Calculated values of effective electron mass and minimum direct gap across crystals of four elements

For 7 crystals of four elements, we report the effective electron mass and minimum direct gap as obtained from calculations with PBE+D3(BJ)-ATM, run in the unnamed plane-wave code. The column with the mean atomic mass is taken from the formula of each crystal rather than from the calculations.

| crystal | structure | mean atomic mass (u) | electron mass (mₑ) | minimum direct gap (eV) |
|---|---|---|---|---|
| Ba2ZrSnO6 | P4/mmm | 58 | 0.3 | 2.520 |
| AlGaIn2O6 | P-6m2 | 42 | 0.2 | 2.065 |
| NbCu3Se3S | R3m | 69 | 1.1 | 1.797 |
| BaSrHf2O6 | P4/mmm | 68 | 0.5 | 3.892 |
| AlGaIn2S6 | P-6m2 | 52 | 0.1 | 0.380 |
| MgZnAsF | P3m1 | 46 | 0.2 | 0.941 |
| Al2GaInN4 | P-6m2 | 37 | 0.2 | 1.701 |

Of all entries, BaSrHf2O6 has the largest minimum direct gap, at 3.892 eV, while AlGaIn2S6 has the smallest minimum direct gap, at 0.380 eV. As a rule, though not without exceptions, the crystals whose effective electron mass is larger are also those whose minimum direct gap is larger. Set against Ba2ZrSnO6, NbCu3Se3S breaks the pattern: with 1.1 mₑ its effective electron mass is larger than the 0.3 mₑ of Ba2ZrSnO6, but with 1.797 eV its minimum direct gap is smaller than the 2.520 eV of Ba2ZrSnO6.